## Calculated maximum shift of a host atom and defect formation energy for point defects in crystals that contain phosphorus

Here you will find 7 point defects in crystals that contain phosphorus together with their maximum shift of a host atom and defect formation energy. Every value comes from a SevenNet-0+D3(BJ) calculation run in SevenNet 0.13.0.

| crystal | crystal structure | defect | max. shift of a host atom (Å) | defect formation energy (eV) |
|---|---|---|---|---|
| NaSrIn3P4 | P-43m | In vacancy, cell of 35 atoms | 1.199 | 2.1 |
| AlGaPN | P3m1 | Ga vacancy (next to 1 N and 3 P), −1% biaxial strain in the (0001) plane, cell of 31 atoms | 0.376 | 0.0 |
| AlGa2InAsP3 | Pm | As vacancy, cell of 31 atoms | 0.979 | 2.2 |
| Zn3P2S8 | P-4n2 | S vacancy (3-fold site), cell of 25 atoms | 0.884 | 1.8 |
| Al4GaInAs2P4 | C2 | Ga interstitial, cell of 49 atoms | 0.206 | 1.9 |
| B5As2P3 | R3m | Li interstitial, cell of 41 atoms | 0.108 | 0.3 |
| Ga8Sb2As3P3 | Pm | As-on-Ga antisite (site 2 of 8), cell of 32 atoms | 0.156 | 1.0 |

The highest defect formation energy in this set belongs to the As vacancy in AlGa2InAsP3 (2.2 eV). The lowest belongs to the Ga vacancy in AlGaPN (0.0 eV). Looking at defect formation energy and maximum shift of a host atom side by side, most crystals with a higher defect formation energy also show a larger maximum shift of a host atom. The trend does not hold for the As-on-Ga antisite in Ga8Sb2As3P3 and the Ga vacancy in AlGaPN. The As-on-Ga antisite in Ga8Sb2As3P3 has a higher defect formation energy than the Ga vacancy in AlGaPN (1.0 eV and 0.0 eV). Its maximum shift of a host atom of 0.156 Å is still smaller than the 0.376 Å of the Ga vacancy in AlGaPN. If you split the table, the 3 crystals that contain indium come to a mean defect formation energy of 2.1 eV, compared with 0.8 eV for the rest.

All defects here carry no charge. Their energies refer to atoms exchanged with the pure elements.